## Lattice parameter a and band gap across a set of crystals of space group Pmmm that contain hydrogen

For this report, 7 crystals of space group Pmmm that contain hydrogen were studied. Their lattice parameter a and band gap, as calculated with PBE in VASP 6.6.1, are shown in the table.

| crystal | a (Å) | band gap (eV) |
|---|---|---|
| NaAg3H4 | 2.985 | 0.00 |
| ZrTiH2 | 3.067 | 0.00 |
| ScNbH2 | 3.069 | 0.00 |
| Cs3NaH4 | 4.203 | 1.67 |
| Rb3NaH4 | 4.029 | 2.39 |
| K3NaH4 | 3.857 | 2.85 |
| NaLi3H4 | 2.979 | 3.33 |

No clear tendency links the lattice parameter a to the band gap in these results. The series K3NaH4 2.85 eV, Rb3NaH4 2.39 eV, Cs3NaH4 1.67 eV changes only one element, which moves down a group of the periodic table. The band gap decreases at each step. Although the lattice parameter a of NaAg3H4 (2.985 Å) is almost equal to that of NaLi3H4 (2.979 Å), the band gap differs clearly: 0.00 eV against 3.33 eV.